Band gap, effective hole mass and effective electron mass across sheets that contain sulfur

For 7 sheets that contain sulfur I calculated the band gap, effective hole mass and effective electron mass with PBE, using CP2K 2026.2, and collected the results in the table below. Before these calculations, the structures had been relaxed with a different method, PBE+D3(BJ).

| crystal | form | band gap (eV) | hole mass (mₑ) | electron mass (mₑ) |
|---|---|---|---|---|
| Ta2BiPS4O4 | 2 layers | 1.9 | 3.2 | 0.66 |
| HfPt2S6 | 2 layers | 1.0 | 2.7 | 0.91 |
| PtSnSe2S2 | 3 layers | 0.6 | 0.7 | 0.93 |
| W2SeS3 | single layer | 1.9 | 0.4 | 0.39 |
| Hf2SnSe3S3 | 2 layers | 0.4 | 0.2 | 0.37 |
| ZrHf3Se4S4 | single layer | 0.7 | 0.2 | 0.35 |
| ZrHf3Se7S | single layer | 0.5 | 0.2 | 0.30 |

There is a general tendency for the effective hole mass to be larger when the effective electron mass is larger, but it is a tendency, not a strict rule. PtSnSe2S2 and Ta2BiPS4O4 go against the trend. The effective electron mass is larger for PtSnSe2S2 (0.93 mₑ versus 0.66 mₑ), but the effective hole mass of PtSnSe2S2 (0.7 mₑ) is smaller than that of Ta2BiPS4O4 (3.2 mₑ). In this set, PtSnSe2S2 has the largest effective electron mass, 0.93 mₑ, and ZrHf3Se7S the smallest, 0.30 mₑ.